We consider 16 crystals that contain lutetium. Their transverse speed of sound and volume per atom were calculated at the PBEsol level with VASP and are listed in the table.

| crystal | structure | transverse speed of sound (km/s) | volume per atom (Å³) |
|---|---|---|---|
| LuRu | CsCl type | 2.146 | 17.80 |
| LuTl3 | Cu3Au type | 1.133 | 25.03 |
| LuHg | CsCl type | 1.574 | 23.19 |
| LuVS4 | I4_1/amd | 2.298 | 22.39 |
| LuCu2Si2 | I4/mmm | 3.064 | 14.82 |
| LuNi2Ge2 | I4/mmm | 2.224 | 15.22 |
| LuCuO3 | cubic perovskite | 3.033 | 10.28 |
| Lu2ScAlO6 | R3 | 3.330 | 11.48 |
| LuBi2BrO4 | P4/mmm | 2.178 | 16.72 |
| LuBS3 | R-3c | 2.482 | 20.41 |
| LuY2N3 | P-3m1 | 4.167 | 13.85 |
| LuIn2Si | P4/mmm | 1.937 | 20.99 |
| LuCo3B2 | P6/mmm | 3.703 | 10.29 |
| LuTaO4 | I-4m2 | 2.325 | 13.97 |
| LuAl2 | cubic Laves | 3.168 | 18.86 |
| LuPd3 | Cu3Au type | 2.310 | 16.07 |

Crystals with a higher transverse speed of sound tend to have a smaller volume per atom, although the trend is not strict. Compared with LuNi2Ge2, LuBS3 has a higher transverse speed of sound (2.482 km/s versus 2.224 km/s) but a volume per atom that is larger (20.41 Å³ versus 15.22 Å³), contrary to the general tendency. A further exception is found for LuAl2 and LuTaO4: LuAl2 has the higher transverse speed of sound (3.168 km/s against 2.325 km/s), yet its volume per atom of 18.86 Å³ is larger than the value of 13.97 Å³ for LuTaO4. A similar transverse speed of sound does not imply a similar volume per atom, as LuVS4 and LuPd3 show: 2.298 km/s and 2.310 km/s in transverse speed of sound, but 22.39 Å³ and 16.07 Å³ in volume per atom.